Overview of the density of states near the Fermi level and defect formation energy of strontium vacancies

The table below lists the density of states near the Fermi level and defect formation energy of 11 strontium vacancies, which I calculated with PBEsol in VASP 6.6.1.

```
crystal     crystal structure                                      defect  DOS within 0.4 eV of the Fermi level (states/eV per atom)  defect formation energy (eV)
Sr3TiNb2O9              P-3m1  Sr vacancy (site 1 of 2), cell of 29 atoms                                                       0.18                          3.14
KSrNbPO6                F-43m                Sr vacancy, cell of 39 atoms                                                       0.29                          2.28
SrSi2                    R-3m                Sr vacancy, cell of 35 atoms                                                       0.22                          1.40
Sr2NbRuO6                I4/m                Sr vacancy, cell of 29 atoms                                                       0.31                          4.94
SrAg2Si2               I4/mmm                Sr vacancy, cell of 24 atoms                                                       0.36                          3.93
SrAlGa                  P-6m2                Sr vacancy, cell of 23 atoms                                                       0.57                          3.33
Ba3Sr                   Fm-3m                Sr vacancy, cell of 31 atoms                                                       1.53                          1.10
SrCd2SbP                 P3m1                Sr vacancy, cell of 29 atoms                                                       0.21                          3.65
Sr2ZrRuO6                I4/m                Sr vacancy, cell of 29 atoms                                                       0.28                          5.85
Sr3Fe2CuO6             P4/mmm  Sr vacancy (site 2 of 2), cell of 47 atoms                                                       0.45                          5.72
Sr2TiNbO6               Fm-3m                Sr vacancy, cell of 29 atoms                                                       0.13                          3.58
```

In this table I see no clear relation between the density of states near the Fermi level and the defect formation energy. I obtain the highest defect formation energy for the Sr vacancy in Sr2ZrRuO6, with 5.85 eV, and the lowest for the Sr vacancy in Ba3Sr, with 1.10 eV. The defect energies are for neutral defects, taking the pure elements as the source and sink of exchanged atoms.